# Computed mean nearest-neighbour distance, formation energy, effective hole mass and effective electron mass for a set of crystals that contain selenium

For 7 crystals that contain selenium, the mean nearest-neighbour distance, formation energy, effective hole mass and effective electron mass were determined by calculation. The method was optB86b-vdW and the code was VASP.

```
crystal             mean nearest-neighbour distance (Å)  formation energy (eV/atom)  hole mass (mₑ)  electron mass (mₑ)
MoTeSe (R3m)                                     2.6085                      -0.446           1.174               0.584
BeCdSeS (P3m1)                                   2.2991                      -0.646           0.355               0.151
Al2TeSe (R3m)                                    2.5649                      -0.519           0.348               0.364
Al4TeSeS2 (P3m1)                                 2.4525                      -0.728           0.311               0.749
Zn2AlAgSe4 (I-42m)                               2.4539                      -0.626           0.273               0.102
Ga4TeSeS2 (P3m1)                                 2.4501                      -0.550           0.254               0.134
Mg2Hg3SeS4 (R3m)                                 2.5145                      -0.684           0.165               0.058
```

In broad terms, the effective hole mass tends to be larger where the effective electron mass is larger. Al4TeSeS2 and BeCdSeS run counter to this tendency. The effective electron mass of Al4TeSeS2 (0.749 mₑ) exceeds that of BeCdSeS (0.151 mₑ), whereas the effective hole mass of Al4TeSeS2 (0.311 mₑ) is smaller than that of BeCdSeS (0.355 mₑ). Averaged over the 4 crystals that contain tellurium, the effective electron mass is 0.458 mₑ. For the other crystals the mean is 0.104 mₑ.